# Band gap and formation energy of crystals that contain selenium, computed values

For 18 crystals that contain selenium, the band gap and formation energy given here were obtained from r2SCAN calculations carried out with GPAW 26.7.0. The mean atomic mass listed in the table is not a result of the calculations but follows directly from the chemical formula.

| crystal | structure | band gap (eV) | mean atomic mass (u) | formation energy (eV/atom) |
|---|---|---|---|---|
| Mg2SeS | Cm | 3.611 | 39.91 | −1.569 |
| Co4Se5S3 | R3 | 0.000 | 60.56 | −0.293 |
| Ca3ZnSe4 | Pm-3m | 0.000 | 62.69 | −1.783 |
| Mg3Zn2CdSe6 | P3m1 | 1.850 | 65.83 | −1.124 |
| K6NbSbSe8 | R3 | 1.895 | 67.56 | −1.185 |
| CsKMgSe2 | P-4m2 | 2.050 | 70.85 | −1.026 |
| KNbSe3 | R3m | 0.339 | 73.78 | −0.976 |
| TiNbSe4 | Pmn2_1 | 0.000 | 76.11 | −0.991 |
| Sc2Sn2Se5 | Cm | 0.718 | 80.24 | −1.201 |
| InAgSe2 | I-42d | 0.377 | 95.16 | −0.532 |
| Zn3HgTe2Se2 | Cm | 0.754 | 101.23 | −0.546 |
| Cd4HgTe2Se3 | Cm | 0.580 | 114.23 | −0.580 |
| Au2GeSe3 | Imm2 | 0.000 | 117.25 | −0.047 |
| Cd2Pb6Se5S3 | Pm | 0.846 | 122.44 | −0.659 |
| Pb2SeS | Cm | 0.660 | 131.36 | −0.622 |
| Cd3Pb9Te6SeS5 | Cm | 0.859 | 133.62 | −0.555 |
| Hg5Te3Se2 | Cm | 0.000 | 154.37 | −0.243 |
| Hg8Te6SeS | Pmm2 | 0.000 | 155.08 | −0.226 |

There is a general tendency for the formation energy to be higher in crystals whose mean atomic mass is higher. Sc2Sn2Se5 and Co4Se5S3 go against this: Sc2Sn2Se5 has the higher mean atomic mass of the two (80.24 u against 60.56 u), yet its formation energy is lower (−1.201 eV/atom against −0.293 eV/atom). Cd2Pb6Se5S3 and InAgSe2 likewise depart from the tendency, since Cd2Pb6Se5S3 has the higher mean atomic mass (122.44 u versus 95.16 u) while its formation energy of −0.659 eV/atom is lower than the −0.532 eV/atom found for InAgSe2. Taken separately, the 3 crystals that contain magnesium average −1.240 eV/atom in formation energy, and the rest average −0.696 eV/atom.